In this round I calculated mean nearest-neighbour distance, formation energy and shear modulus for 7 crystals of four elements using SIESTA with LDA, and I list the values here.

| crystal | structure | mean nearest-neighbour distance (Å) | formation energy (eV/atom) | shear modulus (GPa) |
|---|---|---|---|---|
| Mg4SiSnO8 | F-43m | 1.868 | -2.9243 | 82.83 |
| Ba2LiBrO6 | Fm-3m | 2.057 | -1.9312 | 62.14 |
| AlPbS2F | P4/mmm | 2.307 | -1.6432 | 64.35 |
| Na2Li2SeS | R3m | 2.653 | -1.2574 | 16.09 |
| HfSnSe3S | P3m1 | 2.636 | -0.9232 | 27.73 |
| GaCuSeS | Cc | 2.286 | -0.5682 | 33.19 |
| CdHgSeS | I-4m2 | 2.551 | -0.4197 | 13.48 |

I find the highest formation energy for CdHgSeS, at -0.4197 eV/atom, and the lowest formation energy for Mg4SiSnO8, at -2.9243 eV/atom. I see a general tendency for a higher formation energy to go with a lower shear modulus. The trend fails for GaCuSeS and Na2Li2SeS. GaCuSeS leads in formation energy, -0.5682 eV/atom to -1.2574 eV/atom, and yet its shear modulus of 33.19 GPa is higher than the 16.09 GPa of Na2Li2SeS. Averaged over the 4 crystals that contain selenium, the formation energy is -0.7921 eV/atom. For the rest it is -2.1662 eV/atom. Whether all of these crystals can actually be made is not shown by calculations like these, and some of them exist only on paper.